Listed below are 9 crystals that contain palladium together with their mean nearest-neighbour distance, elastic constant C44 and minimum optical phonon frequency, as calculated with PBE in CP2K.

```
crystal               mean nearest-neighbour distance (Å)  C44 (GPa)  min. optical phonon at Γ (cm⁻¹)
YPdBi (half-Heusler)                                2.926      39.54                           125.15
CaPd2 (cubic Laves)                                 2.905      46.13                            65.63
AgAuPd2 (Heusler)                                   2.788      85.54                           115.21
Pd3Ir (Cu3Au type)                                  2.774     112.39                           133.39
Pd3Ru (Cu3Au type)                                  2.768     115.75                           156.07
ZrTiPd2Sn2 (P-4m2)                                  2.736      55.36                            93.15
PdRu (P4/mmm)                                       2.713     148.66                           154.60
Pd2SiGe (P4/mmm)                                    2.712      23.94                            13.61
PdAs2 (Pa-3)                                        2.491      37.75                            85.01
```

Crystals with a higher minimum optical phonon frequency mostly show a higher elastic constant C44 too, even if a few do not follow this pattern. A counterexample is provided by YPdBi and ZrTiPd2Sn2. With a minimum optical phonon frequency of 125.15 cm⁻¹, YPdBi lies above ZrTiPd2Sn2 at 93.15 cm⁻¹, but its elastic constant C44, at 39.54 GPa, is lower than the 55.36 GPa found for ZrTiPd2Sn2. In this set, no crystal exceeds Pd3Ru in minimum optical phonon frequency (156.07 cm⁻¹), and none falls below Pd2SiGe (13.61 cm⁻¹).